# Electron affinity, ionisation energy and minimum direct gap for a set of films that contain gallium

For 19 films that contain gallium, we calculated the electron affinity, ionisation energy and minimum direct gap with PBE, using SIESTA. The results are collected in the table below. All structures were first relaxed with PBEsol and then used as they were.

```json
[
  {"crystal": "GaAlSb2(11-20)", "crystal structure": "R3m", "film": "10.9 Å", "electron affinity (eV)": 3.975, "ionisation energy (eV)": 4.5, "minimum direct gap (eV)": 0.749},
  {"crystal": "GaSb(11-20)", "crystal structure": "wurtzite", "film": "8.6 Å", "electron affinity (eV)": 3.622, "ionisation energy (eV)": 4.6, "minimum direct gap (eV)": 1.395},
  {"crystal": "GaInAs2(010)", "crystal structure": "Cm", "film": "8.3 Å", "electron affinity (eV)": 3.736, "ionisation energy (eV)": 4.9, "minimum direct gap (eV)": 1.182},
  {"crystal": "AlGaIn2As4(010)", "crystal structure": "Cm", "film": "8.3 Å", "electron affinity (eV)": 3.782, "ionisation energy (eV)": 4.9, "minimum direct gap (eV)": 1.367},
  {"crystal": "Ga3As2P(11-20)", "crystal structure": "P3m1", "film": "5.9 Å", "electron affinity (eV)": 4.736, "ionisation energy (eV)": 5.0, "minimum direct gap (eV)": 0.608},
  {"crystal": "Al4GaSb4P(11-20)", "crystal structure": "R3m", "film": "4.3 Å", "electron affinity (eV)": 3.479, "ionisation energy (eV)": 5.0, "minimum direct gap (eV)": 1.638},
  {"crystal": "AlGaAsP(010)", "crystal structure": "Pmc2_1", "film": "6.8 Å", "electron affinity (eV)": 3.805, "ionisation energy (eV)": 5.0, "minimum direct gap (eV)": 1.441},
  {"crystal": "GaIn2P3(100)", "crystal structure": "I-4m2", "film": "6.1 Å", "electron affinity (eV)": 4.667, "ionisation energy (eV)": 5.1, "minimum direct gap (eV)": 0.867},
  {"crystal": "GaAlAs2(11-20)", "crystal structure": "R3m", "film": "8.0 Å", "electron affinity (eV)": 3.997, "ionisation energy (eV)": 5.1, "minimum direct gap (eV)": 1.556},
  {"crystal": "AlGaIn3As5(11-20)", "crystal structure": "R3m", "film": "4.2 Å", "electron affinity (eV)": 3.413, "ionisation energy (eV)": 5.1, "minimum direct gap (eV)": 1.899},
  {"crystal": "GaAs(10-10)", "crystal structure": "wurtzite", "film": "3.5 Å", "electron affinity (eV)": 3.345, "ionisation energy (eV)": 5.2, "minimum direct gap (eV)": 2.136},
  {"crystal": "AlGa3AsP3(11-20)", "crystal structure": "R3m", "film": "9.7 Å", "electron affinity (eV)": 4.330, "ionisation energy (eV)": 5.2, "minimum direct gap (eV)": 1.305},
  {"crystal": "GaIn4P5(100)", "crystal structure": "Imm2", "film": "4.1 Å", "electron affinity (eV)": 3.448, "ionisation energy (eV)": 5.3, "minimum direct gap (eV)": 1.818},
  {"crystal": "GaInS2(100)", "crystal structure": "Pmn2_1", "film": "5.7 Å", "electron affinity (eV)": 4.764, "ionisation energy (eV)": 5.5, "minimum direct gap (eV)": 0.768},
  {"crystal": "LiGaSeS(100)", "crystal structure": "Pmn2_1", "film": "5.8 Å", "electron affinity (eV)": 3.738, "ionisation energy (eV)": 5.7, "minimum direct gap (eV)": 2.062},
  {"crystal": "ScGa2InO6(10-10)", "crystal structure": "P-3m1", "film": "8.6 Å", "electron affinity (eV)": 4.378, "ionisation energy (eV)": 6.3, "minimum direct gap (eV)": 1.936},
  {"crystal": "GaInO3(100)", "crystal structure": "–", "film": "13 Å, In at the surface", "electron affinity (eV)": 4.832, "ionisation energy (eV)": 6.6, "minimum direct gap (eV)": 1.831},
  {"crystal": "AlGaO3(001)", "crystal structure": "C2/m", "film": "5.6 Å", "electron affinity (eV)": 4.535, "ionisation energy (eV)": 6.7, "minimum direct gap (eV)": 2.135},
  {"crystal": "Ga2O3(100)", "crystal structure": "C2/m", "film": "6.0 Å", "electron affinity (eV)": 4.822, "ionisation energy (eV)": 7.0, "minimum direct gap (eV)": 2.209}
]
```

Of all entries, Ga2O3(100) has the largest minimum direct gap (2.209 eV), while Ga3As2P(11-20) has the smallest (0.608 eV). The ionisation energy and the minimum direct gap broadly follow each other in this table: where one is higher, the other is mostly larger.

An example that does not fit is GaInS2(100), whose ionisation energy (5.5 eV) is higher than that of Al4GaSb4P(11-20) (5.0 eV), although its minimum direct gap (0.768 eV) is smaller than that of Al4GaSb4P(11-20) (1.638 eV). Although the ionisation energy of Al4GaSb4P(11-20) (5.0 eV) is close to that of GaIn2P3(100) (5.1 eV), their minimum direct gap differs clearly, 1.638 eV for Al4GaSb4P(11-20) and 0.867 eV for GaIn2P3(100). If we take only the 4 crystals that contain oxygen, the mean minimum direct gap is 2.028 eV, compared with 1.386 eV for the remaining ones.